## Computed volume per atom and maximum zone-centre phonon frequency without LO shift for a set of crystals that contain oxygen

Calculations with Tersoff in LAMMPS gave the volume per atom and maximum zone-centre phonon frequency without LO shift of 7 crystals that contain oxygen, which the table reports. Unlike the other columns, the mean atomic mass comes directly from the formula.

```
crystal,structure,volume per atom (Å³),"max. phonon at Γ, no LO shift (cm⁻¹)",mean atomic mass (u)
ZnO,zinc blende,11.8,660.62,41
ZnO,wurtzite,11.8,662.34,41
SiO2,I-42d,15.9,1230.41,20
SiO2,P4_12_12,15.3,1232.48,20
SiO2,P6_322,16.5,1238.55,20
SiO2,Imma,19.7,1239.94,20
SiO2,P6_222,14.3,1241.44,20
```

As a tendency, the crystals with the higher mean atomic masses have the smaller volumes per atom.